For 12 crystals of space group Pm, I give the transverse speed of sound and mean nearest-neighbour distance below. These are calculated values, obtained with PET-OMat-S as implemented in UPET.

| crystal | transverse speed of sound (km/s) | mean nearest-neighbour distance (Å) |
|---|---|---|
| Cs3KAg2Sb2 | 1.10 | 3.287 |
| CuAg3Pd2Sn2 | 1.41 | 2.806 |
| Hg2Pb2Se3S | 1.28 | 2.737 |
| Nb2Mo2Se5S | 2.30 | 2.543 |
| Si5Ge6Sn | 3.33 | 2.435 |
| Co2PdIrGe4 | 2.37 | 2.421 |
| AlGa2TlP4 | 2.96 | 2.408 |
| CoPt3Si3Ge | 2.45 | 2.383 |
| Ni3IrSi3Ge | 2.89 | 2.334 |
| Co3PdSi3Ge | 3.25 | 2.319 |
| Hf3Ti2CrN6 | 3.66 | 2.152 |
| CoPd3B4 | 2.54 | 1.996 |

The highest transverse speed of sound in the table belongs to Hf3Ti2CrN6, at 3.66 km/s, and the lowest to Cs3KAg2Sb2, at 1.10 km/s. I see a tendency for a higher transverse speed of sound to go with a smaller mean nearest-neighbour distance. It is not without exceptions. Si5Ge6Sn and CoPd3B4 do not fit the tendency. With 3.33 km/s against 2.54 km/s, Si5Ge6Sn has the higher transverse speed of sound, while its mean nearest-neighbour distance of 2.435 Å is larger than the 1.996 Å of CoPd3B4. Mean transverse speed of sound: 2.98 km/s for the 4 crystals that contain silicon, 2.20 km/s for all others.